# A table of films with (100) faces with their mean nearest-neighbour distance and surface energy

Below are 14 films with (100) faces. Their mean nearest-neighbour distance and surface energy come from MACE-MPA-0 calculations carried out in MACE.

```
crystal          crystal structure    film  mean nearest-neighbour distance (Å)  surface energy (J/m²)
TaW(100)                      Cmmm   8.1 Å                               2.7249                    3.2
Ru2Si(100)                    Pnma   5.2 Å                               2.4263                    2.3
La2Si3N4O3(100)            P-42_1m   7.8 Å                               1.7635                    2.0
ThFe2Si2(100)               I4/mmm   8.0 Å                               2.3925                    1.8
WSiGe(100)                    Cmmm   4.7 Å                               2.5690                    1.4
ZrTe(100)                     Pnma  11.1 Å                               2.9098                    1.1
Si5Ge3C2(100)                I-4m2   5.4 Å                               2.1444                    1.0
SrTiO3(100)                 I4/mcm   5.5 Å                               1.9754                    0.8
Ga2AsP(100)                   C2/m   6.6 Å                               2.3725                    0.8
Cu3Sb(100)                    Pmmn   6.4 Å                               2.5921                    0.7
Li2NiAuO4(100)               I-4m2   4.3 Å                               2.0285                    0.6
KNi2Sb2P2(100)                Immm  15.7 Å                               2.4567                    0.6
ZnO(100)                  P4_2/mnm   5.5 Å                               1.9025                    0.5
Ca3Au(100)                    Pnma   3.9 Å                               3.0960                    0.5
```

Although the mean nearest-neighbour distance of Ru2Si(100) (2.4263 Å) is close to that of KNi2Sb2P2(100) (2.4567 Å), their surface energies differ clearly: 2.3 J/m² against 0.6 J/m². Sorting the crystals by mean nearest-neighbour distance gives no clear pattern in their surface energy. Of the crystals listed, 5 contain silicon. Their mean surface energy is 1.7 J/m², compared with 1.0 J/m² for the others.